Crystals of space group I-4 that contain sulfur: lattice parameter c and band gap

The table below lists lattice parameter c and band gap for 9 crystals of space group I-4 that contain sulfur. All values were calculated with WC in SIESTA.

| crystal | c (Å) | band gap (eV) |
|---|---|---|
| Cu2ZnSnS4 | 10.82 | 0.2 |
| AlGaAg2S4 | 10.47 | 1.5 |
| AlGaCu2S4 | 10.54 | 1.4 |
| MgCu2SnS4 | 11.07 | 0.4 |
| ZnAu2SiS4 | 10.31 | 0.7 |
| Ga2HgS4 | 10.32 | 1.7 |
| ZnCu2SiS4 | 10.33 | 1.8 |
| Cu2HgSnS4 | 11.13 | 0.0 |
| AlGaAu2S4 | 10.67 | 0.5 |

The band gap ranges from 0.0 eV for Cu2HgSnS4 to 1.8 eV for ZnCu2SiS4. Lattice parameter c and band gap mostly move in opposite directions. Where the lattice parameter c is larger, the band gap is usually smaller.

Against this, AlGaAg2S4 has a larger lattice parameter c than ZnAu2SiS4 (10.47 Å against 10.31 Å). Its band gap, 1.5 eV, is larger than that of ZnAu2SiS4, 0.7 eV. In the series AlGaCu2S4 1.4 eV, AlGaAg2S4 1.5 eV, AlGaAu2S4 0.5 eV, one element moves down its group. The band gap goes up at some steps and down at others. Averaged over the 3 crystals that contain tin, the band gap is 0.2 eV. For the rest it is 1.3 eV.